# Band gap and electron affinity for films with (10-10) faces

For 9 films with (10-10) faces, the band gap and electron affinity below were calculated with r2SCAN using the unnamed code.

\begin{tabular}{lrrrr}
\hline
crystal & crystal structure & film & band gap (eV) & electron affinity (eV) \\
\hline
Sc2InN3(10-10) & P-3m1 & 11.1 Å & 0.47 & 3.3 \\
CdO(10-10) & wurtzite & 6.3 Å & 0.91 & 5.2 \\
ZnO(10-10) & wurtzite & 5.7 Å & 1.68 & 4.2 \\
AlCuO2(10-10) & P6\_3/mmc & 9.9 Å & 1.74 & 3.1 \\
AlP(10-10) & wurtzite & 6.7 Å & 2.19 & 3.8 \\
In2S3(10-10) & R-3c & 5.7 Å & 2.31 & 4.5 \\
Al2S3(10-10) & R-3c & 3.5 Å & 3.49 & 3.1 \\
SiC(10-10) & wurtzite & 5.4 Å, H-capped & 3.85 & 1.4 \\
SrCa2F6(10-10) & P-3m1 & 6.8 Å & 6.74 & 1.2 \\
\hline
\end{tabular}

Where the electron affinity is larger, the band gap is mostly smaller. The tendency fails for In2S3(10-10) compared with Sc2InN3(10-10): electron affinity 4.5 eV against 3.3 eV, yet band gap 2.31 eV against 0.47 eV, so its band gap is larger despite its larger electron affinity. CdO(10-10) has the largest electron affinity in the table (5.2 eV), SrCa2F6(10-10) the smallest electron affinity (1.2 eV).